Formation energy, density and volume per atom of crystals of space group R3m that contain tellurium

For 10 crystals of space group R3m that contain tellurium we calculated the formation energy, density and volume per atom with PET-MAD-S 1.6, running UPET, and the results are summarised below.

```
crystal      formation energy (eV/atom)  density (g/cm³)  volume per atom (Å³)
SrAu4TeC                          0.224            11.10                 21.69
NaAsTeSe                         -0.499             4.86                 26.03
Zn5Te4S                          -0.634             5.41                 26.69
GeBi2Te2Se2                      -0.003             7.42                 28.90
InCuTe2                          -0.329             5.97                 30.14
Mg3ZnTe3Se                       -1.031             4.08                 30.50
Cd5Te2Se2S                       -0.675             5.48                 30.52
GeSn4Te4Se                       -0.244             6.09                 31.02
GeSn3Te4                         -0.212             6.07                 32.11
Tl3SbTe3                         -0.305             7.12                 37.24
```

In this table there is no clear relation between formation energy and volume per atom.